Using Quantum ESPRESSO at the PBEsol level, the density of states near the Fermi level, substitution energy and distance to the site's neighbours were obtained for 13 tin-doped crystals. They are listed below.

```
crystal  crystal structure                      defect  DOS within 0.4 eV of the Fermi level (states/eV per atom)  substitution energy (eV)  mean distance to neighbours (Å)
Al10WMo               P312  Sn-doped, cell of 36 atoms                                                      0.209                      1.13                             2.85
Na2CdPb              F-43m  Sn-doped, cell of 32 atoms                                                      0.278                      0.29                             3.27
Si3Ge2C               P3m1  Sn-doped, cell of 24 atoms                                                      0.169                      1.05                             2.48
WSiGe                 I4mm  Sn-doped, cell of 27 atoms                                                      0.201                      1.20                             2.73
Rh2As         antifluorite  Sn-doped, cell of 24 atoms                                                      0.449                      1.08                             2.58
TiN              rock salt  Sn-doped, cell of 32 atoms                                                      0.362                      6.64                             2.14
Al4CuPt               R-3m  Sn-doped, cell of 24 atoms                                                      0.334                      0.35                             2.81
MoN               P6_3/mmc  Sn-doped, cell of 32 atoms                                                      0.401                      4.29                             2.25
Zr2N              P4_2/mnm  Sn-doped, cell of 24 atoms                                                      0.515                      2.73                             2.51
Nb2InC            P6_3/mmc  Sn-doped, cell of 32 atoms                                                      0.449                     −0.08                             3.08
LiInAg2            Heusler  Sn-doped, cell of 32 atoms                                                      0.278                      1.00                             2.89
WSi2                I4/mmm  Sn-doped, cell of 27 atoms                                                      0.139                      2.25                             2.69
NbMoN2               P-6m2  Sn-doped, cell of 36 atoms                                                      0.391                      2.76                             2.35
```

Of all the entries, Sn-doped TiN has the highest substitution energy, at 6.64 eV. The lowest is that of Sn-doped Nb2InC, at −0.08 eV. The substitution energy tends to fall as the distance to the site's neighbours rises. Sn-doped WSiGe and Sn-doped Si3Ge2C go against this: Sn-doped WSiGe has the larger distance to the site's neighbours (2.73 Å against 2.48 Å), yet its substitution energy is higher (1.20 eV against 1.05 eV). Crystals that contain nitrogen (4 of them) have an average substitution energy of 4.10 eV, and the others one of 0.92 eV.

We treat the defects as neutral. Their energies refer to exchange of atoms with the pure elements.